We ran LDA calculations in SIESTA 5.4.2 for 6 films that contain strontium, and the table gives their electron affinity, ionisation energy and band gap. All structures used here come from a prior relaxation with r2SCAN.

```
crystal           crystal structure    film  electron affinity (eV)  ionisation energy (eV)  band gap (eV)
Sr4MgZnN4(100)                 Cmmm   5.4 Å                     2.3                   2.568           0.28
Sr2Ca2BiSbO(100)               I4mm   9.5 Å                     1.9                   2.409           0.47
SrBi2O6(11-20)                P-31m   5.6 Å                     6.4                   7.156           0.79
Ba2Sr2P2O(100)               I4/mmm   4.8 Å                     0.3                   1.776           1.45
Sr2SeS(110)                  P4/mmm  12.4 Å                     1.9                   4.367           2.47
Sr2HfSnO6(100)                 I4/m  11.4 Å                     3.5                   6.144           2.64
```

Crystals with a larger electron affinity mostly have a higher ionisation energy as well. Compare Sr4MgZnN4(100) with Sr2SeS(110). With 2.3 eV, Sr4MgZnN4(100) has a larger electron affinity than Sr2SeS(110) (1.9 eV), and still its ionisation energy of 2.568 eV is lower than that of Sr2SeS(110), which is 4.367 eV. Of all entries, SrBi2O6(11-20) has the largest electron affinity (6.4 eV) and Ba2Sr2P2O(100) the smallest electron affinity (0.3 eV).